**Minimum direct gap and electron affinity computed for films with (010) faces that contain oxygen**

What follows are calculated minimum direct gap and electron affinity for 15 films with (010) faces that contain oxygen. I did the calculations in Quantum ESPRESSO 7.5 at the PBEsol level.

| crystal | crystal structure | film | minimum direct gap (eV) | electron affinity (eV) |
|---|---|---|---|---|
| MgZnO2(010) | C2/m | 4.5 Å | 0.224 | 4.3 |
| ScIn2Cu3O6(010) | C2/m | 14.8 Å | 0.671 | 3.7 |
| ZnCdO2(010) | Cm | 6.8 Å | 0.922 | 5.1 |
| GeSnO4(010) | P2_1/c | 4.9 Å | 1.351 | 6.2 |
| Li2PdO2(010) | Immm | 7.6 Å | 1.354 | 3.1 |
| KAgO2(010) | P2_1/c | 3.7 Å | 1.594 | 2.6 |
| MgZn2O3(010) | Imm2 | 9.7 Å | 1.806 | 4.4 |
| Mg4CdO5(010) | Immm | 4.4 Å | 2.210 | 2.9 |
| SrCa3O4(010) | C2/m | 3.4 Å | 2.286 | 1.4 |
| TiSnO4(010) | Cmmm | 6.7 Å | 2.359 | 5.2 |
| TaNbO5(010) | P2_1/m | 5.7 Å | 2.541 | 3.9 |
| NaHO(010) | P2_1/m | 6.7 Å | 2.823 | 1.5 |
| LiYO2(010) | P2_1/c | 12.2 Å | 3.030 | 1.5 |
| SiGeO4(010) | P2_1/c | 6.5 Å | 3.070 | 5.5 |
| YTaO4(010) | P2_1/c | 4.9 Å | 4.333 | 3.3 |

Of all the crystals here, GeSnO4(010) has the largest electron affinity, 6.2 eV, and SrCa3O4(010) the smallest electron affinity, 1.4 eV. I can't find any clear relation between electron affinity and minimum direct gap in this table.